This section reports the maximum atomic spin moments of 8 crystals of two elements. The values were computed at the PBE+U level using GPAW 26.7.0. Structural relaxation preceded these calculations and was done with PBEsol. Mean atomic masses are taken from the formula of each crystal.

```
crystal  structure  mean atomic mass (u)  max. spin moment of an atom (μB)
CoO           R-3m                    37                              2.60
CoO      rock salt                    37                              2.66
NiO           R-3m                    37                              1.75
Cu3O4        Fd-3m                    36                              0.86
FeO      rock salt                    36                              3.72
Co3O4        Fd-3m                    34                              2.97
FeF2        rutile                    31                              3.64
MnF2        rutile                    31                              4.56
```

The maximum atomic spin moment ranges from 0.86 μB for Cu3O4 to 4.56 μB for MnF2. A larger maximum atomic spin moment usually goes together with a lower mean atomic mass in this table. The tendency does not hold for CoO (rock salt) and Cu3O4: CoO (rock salt) has the larger maximum atomic spin moment, 2.66 μB against 0.86 μB, but a higher mean atomic mass, 37 u against 36 u.